The formation energy and mean nearest-neighbour distance of 13 crystals that contain thorium have been calculated with MACE-MPA-0, using MACE. The results are collected in the following table.

```
crystal            formation energy (eV/atom)  mean nearest-neighbour distance (Å)
ThPb (R-3m)                             -0.20                                3.470
ThBaTe4 (C2/m)                          -1.27                                3.191
Th2Au3Pd (P-6m2)                        -0.73                                2.923
ThRh (Cmcm)                             -0.97                                2.899
Th2CoAu3 (P-6m2)                        -0.48                                2.855
ThSi (Pnma)                             -0.71                                2.810
Th2Al5Pt (Amm2)                         -0.60                                2.787
ThAl8Fe4 (I4/mmm)                       -0.40                                2.617
Th2FeN3 (Immm)                          -1.35                                2.155
ThGa2C (R-3m)                            0.12                                2.122
ThP2C (R-3m)                            -0.17                                1.989
ThTi2O6 (C2/m)                          -3.50                                1.945
Th2SiGeO8 (I-4m2)                       -3.25                                1.827
```

Of all entries, ThGa2C has the highest formation energy, at 0.12 eV/atom, while ThTi2O6 has the lowest, at -3.50 eV/atom. In this set, the formation energy and the mean nearest-neighbour distance appear to be unrelated.